Calculated change in volume per atom, distance to the site's neighbours and substitution energy for cobalt-doped crystals

Change in volume per atom, distance to the site's neighbours and substitution energy were calculated for 18 cobalt-doped crystals with PBEsol in the unnamed code and are collected below.

```
crystal,crystal structure,defect,change in volume (%),mean distance to neighbours (Å),substitution energy (eV)
ZrV2,cubic Laves,"Co-doped, cell of 24 atoms",-0.878,2.4929,-1.5
NiSi2,fluorite,"Co-doped, cell of 24 atoms",-1.127,2.2988,-0.7
LiFeP,P4/nmm,"Co-doped, cell of 24 atoms",-0.134,2.1954,-0.3
Ni2Si3,P6_3/mmc,"Co-doped, cell of 30 atoms",-0.213,2.3178,-0.1
GaFe3,P6_3/mmc,"Co-doped, cell of 24 atoms",0.053,2.5275,-0.1
ThNi2B2C,I4/mmm,"Co-doped, cell of 30 atoms",-0.178,2.0517,0.0
TiNiSi2,Pmmm,"Co-doped, cell of 32 atoms",0.040,2.5841,0.1
Ni2Ge,P6_3/mmc,"Co-doped, cell of 36 atoms",-0.134,2.5941,0.2
MnNi9Pt2,Cmmm,"Co-doped, cell of 24 atoms",-1.677,2.4773,0.3
CrIr3,Cu3Au type,"Co-doped, cell of 32 atoms",-0.837,2.6357,0.4
Mg3Ni20B6,Fm-3m,"Co-doped, cell of 29 atoms",0.043,2.0668,0.4
TiFeO3,R-3,"Co-doped, cell of 40 atoms",-0.104,2.0721,0.5
Al4NiPt3,R3,"Co-doped, cell of 32 atoms",-0.076,2.5377,0.6
Pd2Si,P-62m,"Co-doped, cell of 27 atoms",-1.228,2.2780,0.7
TiRu,CsCl type,"Co-doped, cell of 32 atoms",-0.623,2.6210,0.8
Ba2LaRuO6,P-1,"Co-doped, cell of 40 atoms",-1.632,1.9004,1.3
Si,Cmcm,"Co-doped, cell of 60 atoms",-0.773,2.2216,1.9
Mg2Al3GaO8,R-3m,"Co-doped, cell of 28 atoms",-0.193,1.9340,5.1
```

Of all entries, Co-doped GaFe3 has the largest change in volume per atom and Co-doped MnNi9Pt2 the smallest (0.053 % and -1.677 %). Change in volume per atom versus substitution energy: no discernible pattern. 3 crystals contain iron. Their mean change in volume per atom is -0.062 %, against -0.632 % for the rest. All defects are neutral, and defect energies are given for exchange of atoms with the pure elements.